These are calculated values, not measured ones: longitudinal speed of sound and band gap for 8 crystals that contain antimony, computed with PBEsol using Quantum ESPRESSO.

```
crystal,longitudinal speed of sound (km/s),band gap (eV)
AlGa2SbAs2 (P3m1),4.74,0.0
GaIn3Sb2P2 (Amm2),4.11,0.0
Sc4Bi3Sb (Pm-3m),3.85,0.0
Ga3Sb2P (Imm2),4.57,0.1
GaAlSb2 (P-4m2),4.38,0.4
Al2GaSb2As (Imm2),4.70,0.5
Al3SbAs2 (Imm2),5.34,1.0
BaTaSbO6 (P312),4.78,2.7
```

There is a tendency for the band gap to be larger where the longitudinal speed of sound is higher. Compare AlGa2SbAs2 with GaAlSb2: at 4.74 km/s against 4.38 km/s, the longitudinal speed of sound of AlGa2SbAs2 is higher, while its band gap of 0.0 eV is smaller than the 0.4 eV of GaAlSb2.